Point defects in crystals that contain gallium and their maximum gap near the Fermi level and defect formation energy

For 9 point defects in crystals that contain gallium we ran PBEsol calculations in Quantum ESPRESSO. The table shows the resulting maximum gap near the Fermi level and defect formation energy.

| crystal | crystal structure | defect | max. gap near the Fermi level (eV) | defect formation energy (eV) |
|---|---|---|---|---|
| Al2GaInN4 | Pmm2 | Ga interstitial, cell of 33 atoms | 1.147 | 6.85 |
| InGaZnO4 | R3m | Ag interstitial, cell of 29 atoms | 0.512 | 4.61 |
| Al6GaP7 | R3m | Al-on-P antisite (site 7 of 7), cell of 42 atoms | 0.322 | 4.31 |
| AlGaO3 | R-3 | Ga-on-Al antisite, cell of 40 atoms | 3.954 | 3.05 |
| Al7GaN8 | Pmm2 | H interstitial, cell of 33 atoms | 3.086 | 2.88 |
| AlGa2In2P5 | Cm | Cu interstitial, cell of 31 atoms | 1.124 | 1.81 |
| GaInCu2O4 | P-3m1 | Ga-on-Cu antisite, cell of 32 atoms | 0.201 | −0.13 |
| AlGa4As4P | R3m | P-on-As antisite (site 1 of 4), cell of 30 atoms | 0.802 | −0.26 |
| AlGaIn2O6 | Cm | Ga-on-In antisite (site 1 of 2), cell of 30 atoms | 1.944 | −0.36 |

Among these crystals, the Ga-on-Al antisite in AlGaO3 has the largest maximum gap near the Fermi level (3.954 eV) and the Ga-on-Cu antisite in GaInCu2O4 the smallest (0.201 eV). We do not see any clear link between defect formation energy and maximum gap near the Fermi level for these crystals.

These are neutral defects. Atoms removed or added are exchanged with the pure elements, and the energies refer to that.